## Crystals of space group P4/nmm that contain carbon: density and volume per atom

We calculated the density and volume per atom of 12 crystals of space group P4/nmm that contain carbon. The method was PBE, and the program was VASP 6.6.1. The mean atomic mass is derived from the formula of each crystal. It is not an output of the calculations.

| crystal | mean atomic mass (u) | density (g/cm³) | volume per atom (Å³) |
|---|---|---|---|
| KMoC | 49 | 2.79 | 29.16 |
| NaYC | 41 | 3.18 | 21.56 |
| CaSbC | 58 | 4.76 | 20.23 |
| BeSnC | 47 | 4.92 | 15.73 |
| Ti4RuC | 51 | 5.93 | 14.20 |
| Ta2C | 125 | 15.29 | 13.54 |
| Li4C | 8 | 0.98 | 13.41 |
| WC | 98 | 12.51 | 13.00 |
| ZrMo2C2 | 61 | 7.86 | 12.98 |
| AuCF | 76 | 10.06 | 12.54 |
| PdSiC | 49 | 6.60 | 12.28 |
| NbC2 | 39 | 6.70 | 9.66 |

Of all crystals listed, Ta2C has the highest density (15.29 g/cm³). Li4C has the lowest density (0.98 g/cm³). The mean atomic mass generally increases with the density. This holds for most, though not necessarily all, of the crystals.

Compare NbC2 with CaSbC. The density is 6.70 g/cm³ for NbC2 and 4.76 g/cm³ for CaSbC. The mean atomic mass, however, is 39 u for NbC2 and 58 u for CaSbC, so that of NbC2 is lower. Despite heavier atoms, CaSbC is less dense than NbC2. The larger volume per atom of CaSbC is the cause. It amounts to 20.23 Å³, against 9.66 Å³ for NbC2, and density is mean atomic mass over volume per atom.